For 9 films with (110) faces, the band gap, electron affinity and ionisation energy given here were obtained from calculations with PW91, performed in SIESTA 5.4.2. The crystal structures used in these calculations had previously been relaxed with PBE.

| crystal | crystal structure | film | band gap (eV) | electron affinity (eV) | ionisation energy (eV) |
|---|---|---|---|---|---|
| NbBO4(110) | I4_1/amd | 8.9 Å | 2.5 | 5.27 | 7.80 |
| Lu2Si2O7(110) | C2/m | 5.3 Å | 3.6 | 2.68 | 6.28 |
| AlP(110) | zinc blende | 7.8 Å | 1.5 | 4.22 | 5.67 |
| InAs(110) | zinc blende | 6.5 Å | 0.6 | 4.28 | 4.87 |
| SiGe(110) | zinc blende | 9.9 Å, H-capped | 1.2 | 3.37 | 4.56 |
| GaSb(110) | zinc blende | 17.6 Å | 0.4 | 3.95 | 4.37 |
| CsKTe3(110) | Cmc2_1 | 13.9 Å | 0.6 | 3.54 | 4.19 |
| Rb2KCrF6(110) | Fm-3m | 12.7 Å | 2.0 | 2.01 | 4.04 |
| InBi(110) | zinc blende | 9.7 Å | 0.2 | 3.79 | 4.02 |

The table shows a tendency for the band gap to increase along with the ionisation energy, such that crystals with a higher ionisation energy mostly have a larger band gap. One deviation concerns InAs(110) and Rb2KCrF6(110). The ionisation energy is higher for InAs(110), at 4.87 eV against 4.04 eV, but the band gap of InAs(110), 0.6 eV, is smaller than that of Rb2KCrF6(110), 2.0 eV. For Rb2KCrF6(110) the ionisation energy is 4.04 eV and for InBi(110) it is 4.02 eV, almost the same value, while the band gap amounts to 2.0 eV for the former and 0.2 eV for the latter.